## Band gaps for a set of crystals that contain oxygen

We report the band gaps of 11 crystals that contain oxygen, calculated at the TPSS level with VASP. The geometries used here come from earlier relaxations with PBE. Unlike the other columns, the mean atomic mass follows from the composition.

```
crystal	band gap (eV)	mean atomic mass (u)
LiAlO2 (R-3m)	6.24	16
SiO2 (P6_322)	5.82	20
LaNbO4 (I4_1/a)	4.22	49
Ba2ZrSnO6 (P4/mmm)	3.10	58
Ta2O5 (Pbam)	3.03	63
LaAl2BiO6 (I-42m)	2.60	50
TiO2 (P4_2/mnm)	1.92	27
NiO (R-3m)	1.31	37
InCuO2 (P4mm)	0.00	53
TiV2WO8 (P2/m)	0.00	38
CaTi2O4 (Cmcm)	0.00	29
```

On average, the band gap is 0.64 eV for the 3 crystals that contain titanium and 3.29 eV for the others. The band gap does not follow the mean atomic mass in any obvious way here.